### Young's modulus, mean nearest-neighbour distance and bulk modulus for a set of crystals that contain antimony

The Young's modulus, mean nearest-neighbour distance and bulk modulus were calculated for 8 crystals that contain antimony. The method is PET-MAD-S 1.6. The program is UPET.

| crystal | structure | Young's modulus (GPa) | mean nearest-neighbour distance (Å) | bulk modulus (GPa) |
|---|---|---|---|---|
| Al2Ga4SbP2N3 | Pm | 132 | 2.07 | 97 |
| Ga10Sb7As2P | Pm | 82 | 2.54 | 54 |
| AlGa5Sb6 | C222 | 70 | 2.66 | 49 |
| Al2GaAuSb4 | Cm | 45 | 2.66 | 54 |
| GaIn3Sb4 | R3m | 59 | 2.77 | 44 |
| Mg4AlSb | R-3m | 73 | 2.80 | 44 |
| K8SbP5 | Amm2 | 30 | 2.93 | 20 |
| Cs2AuSbI6 | P4/mmm | 25 | 3.19 | 20 |

- The mean nearest-neighbour distance and the Young's modulus tend to move in opposite directions. A larger mean nearest-neighbour distance mostly goes with a lower Young's modulus.
- Compare Mg4AlSb and Al2GaAuSb4. Mg4AlSb has a larger mean nearest-neighbour distance, 2.80 Å against 2.66 Å. Yet its Young's modulus is higher, 73 GPa against 45 GPa.
- The mean Young's modulus is 78 GPa for the crystals that contain gallium. There are 5 of them. The mean for all other crystals is 43 GPa.
- The Young's modulus ranges from 25 GPa for Cs2AuSbI6 to 132 GPa for Al2Ga4SbP2N3.